For 11 crystals that contain hafnium, we calculated the formation energy and shear modulus. The calculations used SevenNet-l3i5 and were carried out in SevenNet.

| crystal | structure | formation energy (eV/atom) | shear modulus (GPa) |
|---|---|---|---|
| HfTiW2Si4 | Pmm2 | -0.308 | 48 |
| HfNb2C3 | C2/m | -0.724 | 166 |
| Hf2Ta3C5 | R-3m | -0.824 | 163 |
| Hf4Cr2C3N3 | Pm | -0.940 | 73 |
| HfPtSi | half-Heusler | -1.010 | 34 |
| Zr3Hf2NbC3N3 | P31m | -1.201 | 129 |
| ZrHfSi2Ge4O16 | C2/m | -2.232 | 125 |
| HfTi2SiO8 | P2/m | -2.975 | 106 |
| ZrHf2SnO8 | Cm | -2.994 | 43 |
| BaSrHf2O6 | Pmc2_1 | -3.377 | 94 |
| Y4ZrHf3O14 | R-3m | -3.521 | 90 |

HfNb2C3 has the highest shear modulus in the table. The lowest belongs to HfPtSi. For this set of crystals, the formation energy does not track the shear modulus. Split the table in two. The 4 crystals that contain carbon average 133 GPa in shear modulus, and the remaining ones average 77 GPa.